For 9 crystals that contain molybdenum, the density, minimum direct gap and volume per atom were calculated in GPAW 26.7.0 with r2SCAN, and the table collects the results. The mean atomic mass was not a calculated result but followed from the formula.

```
crystal	mean atomic mass (u)	density (g/cm³)	minimum direct gap (eV)	volume per atom (Å³)
Hf2WMoO10 (Pm)	56.91	7.3	1.41	12.9
WMoO6 (Fm-3m)	46.97	5.7	0.49	13.6
MoSi2 (P6_422)	50.71	6.3	0.68	13.4
MgMoN2 (P6_3/mmc)	37.07	6.4	1.78	9.6
BaMoO4 (I4_1/a)	49.55	4.9	4.54	16.8
CdMoSnO6 (P312)	47.01	6.2	2.46	12.7
Ba2CaMoO6 (Fm-3m)	50.67	5.7	2.52	14.8
MoSi2 (P6_222)	50.71	6.3	0.68	13.4
HfCdMoO6 (P312)	53.65	7.0	2.69	12.7
```

A larger volume per atom tended to go with a lower density. One exception was Hf2WMoO10: its volume per atom was larger than that of MgMoN2 (12.9 Å³ against 9.6 Å³), yet its density was higher (7.3 g/cm³ against 6.4 g/cm³). Although the volume per atom was larger for Hf2WMoO10, its mean atomic mass of 56.91 u, against 37.07 u for MgMoN2, made it the denser of the two. Of all entries, the density was highest for Hf2WMoO10 (7.3 g/cm³) and lowest for BaMoO4 (4.9 g/cm³).